Table of mean nearest-neighbour distance and density for crystals of space group P2

I ran PET-OMat-S+D3(BJ) calculations in UPET on 7 crystals of space group P2 to get their mean nearest-neighbour distance and density. The table gives the results. The mean atomic mass is determined by the formula and is not a computed result.

| crystal | mean nearest-neighbour distance (Å) | density (g/cm³) | mean atomic mass (u) |
|---|---|---|---|
| SiGe3O8 | 1.832 | 5.774 | 31 |
| GaCuW2O8 | 1.918 | 7.894 | 52 |
| LuTa2InO8 | 1.974 | 8.717 | 65 |
| TaAsCl8 | 2.314 | 3.268 | 54 |
| TaSbCl8 | 2.368 | 3.362 | 59 |
| TaBiCl8 | 2.398 | 3.831 | 67 |
| HfTiI8 | 2.705 | 5.396 | 124 |

The largest mean nearest-neighbour distance here belongs to HfTiI8, at 2.705 Å. At the other end is SiGe3O8, with 1.832 Å. There is a tendency for the mean nearest-neighbour distance to be larger in crystals whose mean atomic mass is higher, but it does not hold for every pair.

An exception I find is LuTa2InO8, whose mean atomic mass (65 u) is higher than that of TaAsCl8 (54 u) while its mean nearest-neighbour distance (1.974 Å) is smaller than that of TaAsCl8 (2.314 Å). The series TaAsCl8 2.314 Å, TaSbCl8 2.368 Å, TaBiCl8 2.398 Å shows the mean nearest-neighbour distance rising with each heavier element of the group.